### Crystals of three elements and their mean nearest-neighbour distance, formation energy and density

We calculated the mean nearest-neighbour distance, formation energy and density of 9 crystals of three elements with PBE, using CP2K 2026.2, and collected the results in the table. The mean atomic mass column needs no calculation of the crystal. The formula fixes it.

| crystal | structure | mean nearest-neighbour distance (Å) | formation energy (eV/atom) | density (g/cm³) | mean atomic mass (u) |
|---|---|---|---|---|---|
| VNiPd | Imm2 | 2.58 | -0.2350 | 9.134 | 72.02 |
| Zr2AlC | P6_3/mmc | 2.49 | -0.7222 | 5.285 | 55.36 |
| ScPbO3 | cubic perovskite | 2.25 | -1.9826 | 6.979 | 60.03 |
| Sn3P2N2 | Pm | 2.24 | 0.3638 | 4.985 | 63.73 |
| Ga2AsN | P-4m2 | 2.17 | -0.1313 | 5.482 | 57.09 |
| Mg5ZnO6 | Cmmm | 2.13 | -2.4561 | 4.008 | 23.57 |
| MgZnO2 | Cmmm | 1.98 | -1.9244 | 3.874 | 30.42 |
| AlGa5N6 | Cm | 1.95 | -0.6512 | 5.445 | 38.30 |
| TaVO5 | P2_1/m | 1.79 | -2.5892 | 5.632 | 44.56 |

Where the mean atomic mass is higher, the mean nearest-neighbour distance is usually larger too. An exception is TaVO5: its mean atomic mass is higher than that of Mg5ZnO6 (44.56 u against 23.57 u), yet its mean nearest-neighbour distance is smaller (1.79 Å against 2.13 Å). The mean nearest-neighbour distance ranges from 1.79 Å for TaVO5 up to 2.58 Å for VNiPd.